For 14 crystals of two elements, the shear modulus and elastic constant C44 listed here come from calculations with rigid-ion Morse, carried out in LAMMPS.

```json
[
  {"crystal": "TiO2", "structure": "P3_221", "shear modulus (GPa)": 17.84, "C44 (GPa)": 11.73},
  {"crystal": "SrO", "structure": "rock salt", "shear modulus (GPa)": 41.56, "C44 (GPa)": 28.41},
  {"crystal": "MgO", "structure": "P6_3mc", "shear modulus (GPa)": 30.59, "C44 (GPa)": 29.20},
  {"crystal": "SrO", "structure": "NiAs type", "shear modulus (GPa)": 38.08, "C44 (GPa)": 38.25},
  {"crystal": "SnO2", "structure": "fluorite", "shear modulus (GPa)": 99.45, "C44 (GPa)": 39.40},
  {"crystal": "MgO", "structure": "rock salt", "shear modulus (GPa)": 101.00, "C44 (GPa)": 105.12},
  {"crystal": "Al2O3", "structure": "R-3c", "shear modulus (GPa)": 134.82, "C44 (GPa)": 113.78},
  {"crystal": "NiO", "structure": "R-3m", "shear modulus (GPa)": 115.91, "C44 (GPa)": 115.23},
  {"crystal": "ZrO2", "structure": "rutile", "shear modulus (GPa)": 115.39, "C44 (GPa)": 119.18},
  {"crystal": "ZrO2", "structure": "P4_2/mnm", "shear modulus (GPa)": 115.40, "C44 (GPa)": 119.23},
  {"crystal": "SnO2", "structure": "Pa-3", "shear modulus (GPa)": 129.17, "C44 (GPa)": 121.93},
  {"crystal": "SnO2", "structure": "P4_2/mnm", "shear modulus (GPa)": 116.69, "C44 (GPa)": 125.46},
  {"crystal": "TiO2", "structure": "rutile", "shear modulus (GPa)": 131.65, "C44 (GPa)": 134.83},
  {"crystal": "GeO2", "structure": "rutile", "shear modulus (GPa)": 164.22, "C44 (GPa)": 168.88}
]
```

As a rule, crystals with a higher shear modulus here also have a higher elastic constant C44, though the pattern is not without exceptions. Not every crystal follows suit. Although Al2O3 exceeds ZrO2 (P4_2/mnm) in shear modulus, with 134.82 GPa against 115.40 GPa, its elastic constant C44 of 113.78 GPa is lower than that of ZrO2 (P4_2/mnm), which is 119.23 GPa. Close as SnO2 (fluorite) and MgO (rock salt) are in shear modulus (99.45 GPa and 101.00 GPa), they stand well apart in elastic constant C44: 39.40 GPa for SnO2 (fluorite), 105.12 GPa for MgO (rock salt). Of all the crystals listed, GeO2 has the highest shear modulus, namely 164.22 GPa, and TiO2 (P3_221) the lowest, namely 17.84 GPa.